# A table of volume per atom and net spin moment per atom outside the frozen 4f shells for crystals of space group I-42m

Here we look at 11 crystals of space group I-42m. For each one, the table gives the volume per atom and net spin moment per atom outside the frozen 4f shells as calculated with PBE using VASP.

<table>
<tr><th>crystal</th><th>volume per atom (Å³)</th><th>net moment per atom, without frozen 4f (μB)</th></tr>
<tr><td>Dy3Mn6Al2</td><td>17.78</td><td>0.000</td></tr>
<tr><td>TbNi4Pb6</td><td>21.98</td><td>0.000</td></tr>
<tr><td>TbTl2Ni4Si4</td><td>16.44</td><td>0.000</td></tr>
<tr><td>Nd3Mn6Al2</td><td>18.99</td><td>0.000</td></tr>
<tr><td>Er8FeGe2Sb4</td><td>24.42</td><td>0.011</td></tr>
<tr><td>DyCo4Sn2Pb4</td><td>20.56</td><td>0.093</td></tr>
<tr><td>HoCo4Pb6</td><td>21.29</td><td>0.182</td></tr>
<tr><td>La2Dy17Cr4</td><td>29.63</td><td>0.280</td></tr>
<tr><td>Sm4Mn3Sb8</td><td>25.96</td><td>0.291</td></tr>
<tr><td>ErIn6Co4</td><td>19.64</td><td>0.352</td></tr>
<tr><td>La3Dy4Fe16</td><td>17.02</td><td>1.357</td></tr>
</table>

Among these crystals, La2Dy17Cr4 has the largest volume per atom (29.63 Å³). The smallest value, 16.44 Å³, is found for TbTl2Ni4Si4. Comparing net spin moment per atom outside the frozen 4f shells and volume per atom in this table, no clear relation between the two appears.